### Calculated density and mean nearest-neighbour distance for crystals of space group P-6m2

We calculated the density and mean nearest-neighbour distance of 7 crystals of space group P-6m2 with HSE12s, using the unnamed plane-wave code. The results are shown in the table below. We should keep in mind that the mean atomic mass is not a calculated result. It is simply read off from the formula.

| crystal | density (g/cm³) | mean atomic mass (u) | mean nearest-neighbour distance (Å) |
|---|---|---|---|
| TiNi6Si4 | 6.7 | 47 | 2.27 |
| ZrNi6Si4 | 7.1 | 51 | 2.29 |
| TaNi6Si4 | 8.5 | 59 | 2.27 |
| VRuGe | 9.2 | 75 | 2.51 |
| NbRuGe | 9.8 | 89 | 2.58 |
| RuMoGe | 10.6 | 90 | 2.54 |
| TaRuGe | 13.1 | 118 | 2.58 |

As a rule, crystals with a higher density also have a larger mean nearest-neighbour distance, though the rule does not hold in every case. We can see an exception when we compare TaNi6Si4 with ZrNi6Si4. TaNi6Si4 has the higher density (8.5 g/cm³ against 7.1 g/cm³), and yet its mean nearest-neighbour distance of 2.27 Å is smaller than the 2.29 Å of ZrNi6Si4.